A table of effective hole mass, maximum zone-centre phonon frequency without LO shift, effective electron mass and formation energy for crystals of space group I-4m2

For 10 crystals of space group I-4m2, the effective hole mass, maximum zone-centre phonon frequency without LO shift, effective electron mass and formation energy were calculated with PBEsol in VASP 6.6.1, and the table gathers the results.

```
crystal     hole mass (mₑ)  max. phonon at Γ, no LO shift (cm⁻¹)  electron mass (mₑ)  formation energy (eV/atom)
Be4CdTe5             0.312                                 516.3               0.375                     −0.3191
Y2ScInN4             0.418                                 478.2               0.288                     −1.3741
NaLu2AgO4            1.380                                 455.3               0.315                     −2.6351
BeCd2Te2Se           0.210                                 447.4               0.108                     −0.3888
AlIn2P3              0.207                                 405.5               0.111                     −0.3138
Al3Sb2P              0.209                                 379.7               0.177                     −0.2066
MgHg2S3              0.196                                 344.5               0.077                     −0.5822
Zn5TeS4              0.452                                 318.4               0.145                     −0.6948
MgCd4Se5             0.217                                 295.4               0.083                     −0.6891
MgCd2Te3             0.231                                 261.0               0.098                     −0.5224
```

In most rows, formation energy and effective hole mass pull in opposite directions: a higher formation energy usually comes with a smaller effective hole mass. Be4CdTe5 and MgHg2S3 do not fit the pattern. The formation energy of Be4CdTe5, −0.3191 eV/atom, is higher than that of MgHg2S3, −0.5822 eV/atom, but its effective hole mass is larger: 0.312 mₑ versus 0.196 mₑ. The highest formation energy in the table belongs to Al3Sb2P, at −0.2066 eV/atom, and the lowest formation energy to NaLu2AgO4, at −2.6351 eV/atom.